**Table of bulk modulus and longitudinal speed of sound for crystals that contain calcium**

The bulk modulus and longitudinal speed of sound listed here for 11 crystals that contain calcium are calculated values (PET-OMAD-S, UPET 0.3.1).

```
crystal         structure  bulk modulus (GPa)  longitudinal speed of sound (km/s)
CaBr2                Pnnm                  20                                 3.1
CaLa               P4/mmm                  20                                 2.7
Ca2AsI               R-3m                  30                                 3.8
Ca3CdHg2            P-3m1                  38                                 3.1
Ca4Li4SbAs2P         Fmm2                  41                                 4.9
BaCa2BiN           P4/mmm                  46                                 4.2
Ca4InAuN2            Amm2                  53                                 4.1
CaF2                 Pnnm                  67                                 6.0
CaPd2         cubic Laves                 104                                 4.5
CaCu4Pt             P-6m2                 114                                 4.5
Ca2CuO3              Immm                 119                                 6.9
```

On the whole, the bulk modulus is higher for crystals whose longitudinal speed of sound is higher. Not every pair fits. Although the longitudinal speed of sound of Ca4Li4SbAs2P is higher than that of Ca4InAuN2 (4.9 km/s, 4.1 km/s), its bulk modulus, 41 GPa, is lower than the 53 GPa of Ca4InAuN2.